**Calculated defect formation energy and outward shift of the neighbours for calcium vacancies**

Listed here are 12 calcium vacancies together with their defect formation energy and outward shift of the neighbours. The values come from PET-MAD-S 1.6 calculations run in UPET 0.3.1.

```
crystal      crystal structure                                               defect  defect formation energy (eV)  mean outward shift of neighbours (Å)
CaIn2                 P6_3/mmc                         Ca vacancy, cell of 35 atoms                         0.168                                 -0.07
CaN2                    I4/mmm                         Ca vacancy, cell of 23 atoms                         0.699                                  0.03
Na4CaCS                  P-6m2                         Ca vacancy, cell of 27 atoms                         1.110                                  0.17
CaAl2              cubic Laves                         Ca vacancy, cell of 23 atoms                         1.145                                 -0.03
CaCu5                   P6/mmm                         Ca vacancy, cell of 35 atoms                         2.125                                 -0.05
Ca3SnO                   Pm-3m                         Ca vacancy, cell of 34 atoms                         2.163                                  0.18
CaPt2              cubic Laves                         Ca vacancy, cell of 23 atoms                         2.975                                 -0.03
CaNbPd6                 P4/mmm                         Ca vacancy, cell of 31 atoms                         3.008                                 -0.08
CaGa2P2               P6_3/mmc                         Ca vacancy, cell of 29 atoms                         3.400                                  0.04
CaCuP                 P6_3/mmc                         Ca vacancy, cell of 23 atoms                         3.815                                 -0.02
Ca3Zn2Cu2P4              P-3m1  Ca vacancy (next to 6 Cu and 6 P), cell of 32 atoms                         3.852                                 -0.01
CaZrPt6B                  P4mm                         Ca vacancy, cell of 35 atoms                         3.998                                 -0.04
```

The outward shift of the neighbours is largest for the Ca vacancy in Ca3SnO and smallest for the Ca vacancy in CaNbPd6, with values of 0.18 Å and -0.08 Å. The defect formation energy does not follow the outward shift of the neighbours in any clear way across this set. Each defect is neutral, and its energy is computed for atoms exchanged with the pure elements.